For each of 7 crystals of space group Pmm2 the table gives Debye temperature, Poisson's ratio and mean nearest-neighbour distance from PBE calculations run in VASP.

\begin{tabular}{lrrr}
\hline
crystal & elastic Debye temperature (K) & Poisson's ratio & mean nearest-neighbour distance (Å) \\
\hline
BaMgTi2O6 & 373 & 0.089 & 1.9650 \\
Zn2Be2TeSe3 & 315 & 0.261 & 2.3497 \\
Al5GaAs5P & 390 & 0.250 & 2.4501 \\
Zn4Te2SeS & 250 & 0.289 & 2.4908 \\
Zn2Cd2Te2SeS & 205 & 0.321 & 2.5578 \\
Mg2Cd2TeSe3 & 197 & 0.343 & 2.6489 \\
CdHgTeS & 155 & 0.355 & 2.7008 \\
\hline
\end{tabular}

On the whole, the mean nearest-neighbour distance is larger for crystals whose Poisson's ratio is higher. Not every pair fits. Although the Poisson's ratio of Zn2Be2TeSe3 is higher than that of Al5GaAs5P (0.261, 0.250), its mean nearest-neighbour distance, 2.3497 Å, is smaller than the 2.4501 Å of Al5GaAs5P. The mean nearest-neighbour distance ranges from 1.9650 Å for BaMgTi2O6 to 2.7008 Å for CdHgTeS.